The maximum gap near the Fermi level, change in volume per atom and distance to the site's neighbours of point defects in crystals that contain aluminium

This table lists the maximum gap near the Fermi level, change in volume per atom and distance to the site's neighbours of 13 point defects in crystals that contain aluminium. All values were calculated with PBEsol in GPAW 26.7.0.

```
crystal     crystal structure                                                                defect  max. gap near the Fermi level (eV)  change in volume (%)  mean distance to neighbours (Å)
ZnAl2O4                spinel                                                                25% Si                                2.92                 1.861                           1.8207
Al2CS                     R3m                                                              12.5% Ge                                0.48                −0.532                           1.9890
ScAlIn2O6                  R3                                            Pb-doped, cell of 40 atoms                                1.45                 1.725                           2.3032
MgZnAl4S8               F-43m                                            Ni-doped, cell of 28 atoms                                0.52                −1.335                           2.3381
AlInCdO4                  R3m                                            Cl-doped, cell of 28 atoms                                0.87                 3.961                           2.4218
Al5Ga2As7                  C2                                            Zn-doped, cell of 28 atoms                                1.30                −0.327                           2.4366
Al3AsP2                  C222                                                                25% Se                                1.13                 1.332                           2.5325
AlIn2SbP2                Imm2                                            Ge-doped, cell of 30 atoms                                0.56                −1.325                           2.5397
AlP                  wurtzite                                            Sb-doped, cell of 36 atoms                                1.65                 1.943                           2.5803
AlGa2As3               P6_3mc                                            In-doped, cell of 36 atoms                                0.61                 1.120                           2.5964
GaAlAs2                  P3m1  Sn-doped, −0.8% biaxial strain in the (0001) plane, cell of 36 atoms                                0.69                 0.957                           2.6059
Al4GaSb5                 Imm2                                                                20% Te                                0.63                 1.255                           2.7297
Al2In2AsP3                 Pm                                            Te-doped, cell of 32 atoms                                0.86                 1.607                           2.7534
```

For Te-doped Al2In2AsP3 the distance to the site's neighbours is 2.7534 Å. No crystal in the table goes above that. For ZnAl2O4 with 25% Si it is 1.8207 Å, and none goes below. Now compare distance to the site's neighbours and maximum gap near the Fermi level. In this table there is no clear relation between them.